**Crystals that contain oxygen, calculated effective hole mass and band gap**

Calculations with WC in FLEUR MaX-R8.1 gave effective hole mass and band gap for 9 crystals that contain oxygen, as tabulated below. Structural relaxation was done separately, with LDA, before these runs. Mean atomic mass is taken from the formula and is not an output of the calculations.

\begin{tabular}{lrrrr}
\hline
crystal & structure & hole mass (mₑ) & band gap (eV) & mean atomic mass (u) \\
\hline
CsKO & half-Heusler & 2.11 & 1.943 & 62.67 \\
LuNbO4 & P-4m2 & 1.44 & 1.266 & 55.31 \\
ScGaIn2O6 & R3 & 2.01 & 2.567 & 44.03 \\
Zn6SnO8 & Fm-3m & 0.82 & 1.207 & 42.60 \\
AlGaIn2O6 & P-6m2 & 1.77 & 2.021 & 42.23 \\
MgSnO3 & R-3 & 1.83 & 2.903 & 38.20 \\
ZrGeO4 & Pmmn & 1.46 & 1.337 & 37.98 \\
ZrTiO4 & I-4m2 & 2.65 & 2.290 & 33.85 \\
SiCO4 & Cmmm & 1.48 & 2.246 & 17.35 \\
\hline
\end{tabular}

Effective hole mass generally follows band gap: crystals whose band gap is larger mostly have a larger effective hole mass. Compare MgSnO3 and CsKO: MgSnO3 has the larger band gap (2.903 eV, 1.943 eV), yet its effective hole mass of 1.83 mₑ is smaller than that of CsKO, 2.11 mₑ. A similar band gap does not mean a similar effective hole mass: ZrTiO4 and SiCO4 have 2.290 eV and 2.246 eV, but 2.65 mₑ and 1.48 mₑ.